The table lists the gap between filled and empty levels, maximum shift of a host atom, outward shift of the neighbours and defect formation energy of 6 selenium vacancies, all calculated with PBE+D3 in CP2K 2026.2.

```
crystal     crystal structure                                                                  defect  gap between filled and empty levels (eV)  max. shift of a host atom (Å)  mean outward shift of neighbours (Å)  defect formation energy (eV)
SnSeS                  P6_3mc  Se vacancy, +1.6% biaxial strain in the (0001) plane, cell of 23 atoms                                       0.2                          0.660                                 0.013                           1.3
Hg2TeSe                   R3m                                            Se vacancy, cell of 27 atoms                                       0.0                          2.356                                -0.071                           1.0
Cd2TeSe                 P-4m2                                            Se vacancy, cell of 31 atoms                                       1.1                          0.783                                -0.097                           2.7
Al4TeSe2S                P3m1                              Se vacancy (site 1 of 2), cell of 31 atoms                                       0.3                          0.193                                -0.189                           3.6
Al4Se3S                  P3m1                              Se vacancy (site 3 of 3), cell of 31 atoms                                       0.7                          0.237                                -0.226                           3.4
Zn3CdSe2S2               P3m1                    Se vacancy (next to 3 Cd and 1 Zn), cell of 31 atoms                                       1.5                          0.561                                -0.317                           1.7
```

In general, a larger maximum shift of a host atom goes with a lower defect formation energy in this table. The tendency does not hold for the Se vacancy in Cd2TeSe and the Se vacancy in SnSeS. Of the two, the Se vacancy in Cd2TeSe has the larger maximum shift of a host atom (0.783 Å against 0.660 Å), while its defect formation energy is higher: 2.7 eV against 1.3 eV.